**Data brief: effective hole mass and volume per atom of crystals of space group Pc that contain selenium**

The effective hole mass and volume per atom of 8 crystals of space group Pc that contain selenium were computed at the PBEsol level with GPAW 26.7.0. The table below gives the results.

```
crystal       hole mass (mₑ)  volume per atom (Å³)
ZrHfSe4                  0.3                22.280
Ga2Cu2SeS3               0.3                19.323
Li2AlGaSe4               0.5                23.191
Li2MgSnSe2S2             0.6                23.812
GeSeS                    0.5                25.089
Li2MgSnSe3S              0.6                24.723
Li2MgSnSe4               0.6                25.621
BaHg2Si2Se7              0.8                28.806
```

BaHg2Si2Se7 had the largest volume per atom, at 28.806 Å³, and Ga2Cu2SeS3 the smallest, at 19.323 Å³. Crystals with a larger volume per atom mostly had a larger effective hole mass as well. GeSeS (volume per atom 25.089 Å³, effective hole mass 0.5 mₑ) and Li2MgSnSe2S2 (volume per atom 23.812 Å³, effective hole mass 0.6 mₑ) did not fit: the crystal with the larger volume per atom had the smaller effective hole mass.